Films with (010) faces and their calculated ionisation energy and band gap

What you see in the table are the ionisation energy and band gap of 11 films with (010) faces, calculated with PBE+D3(BJ) using CP2K 2026.2. We took the structures as relaxed with PBEsol and did not relax them again.

| crystal | crystal structure | film | ionisation energy (eV) | band gap (eV) |
|---|---|---|---|---|
| GaAuO3(010) | Cc | 6.3 Å | 6.55 | 1.5 |
| Sr3As4(010) | Fdd2 | 8.9 Å | 3.28 | 0.7 |
| SiGeO4(010) | Pmn2_1 | 8.7 Å | 8.35 | 3.2 |
| SnSiO4(010) | Cmmm | 9.7 Å | 6.93 | 1.4 |
| Al2GaInN4(010) | Cm | 4.8 Å | 5.27 | 1.1 |
| AlInP2(010) | Cm | 8.0 Å | 5.58 | 1.9 |
| Na3AlGeSe(010) | Ima2 | 13.8 Å | 2.68 | 0.5 |
| Ge5Sn(010) | Imm2 | 6.2 Å, H-capped | 4.32 | 0.6 |
| InTe(010) | C2/m | 4.5 Å | 5.09 | 0.8 |
| GeSnO4(010) | Cmmm | 13.1 Å | 7.41 | 0.9 |
| Cd2SnO4(010) | Pbam | 14.9 Å | 5.86 | 0.6 |

Roughly speaking, the crystals that have the larger band gap are also the ones with the higher ionisation energy, though there are exceptions. AlInP2(010) and GeSnO4(010) go against the trend. AlInP2(010) has the larger band gap of the two (1.9 eV versus 0.9 eV), but its ionisation energy of 5.58 eV is lower than the 7.41 eV we get for GeSnO4(010). Look also at InTe(010) and Cd2SnO4(010). Here InTe(010) has the larger band gap, 0.8 eV against 0.6 eV, while its ionisation energy, at 5.09 eV, is lower than that of Cd2SnO4(010), which is 5.86 eV. The band gap is largest for SiGeO4(010) (3.2 eV) and smallest for Na3AlGeSe(010) (0.5 eV).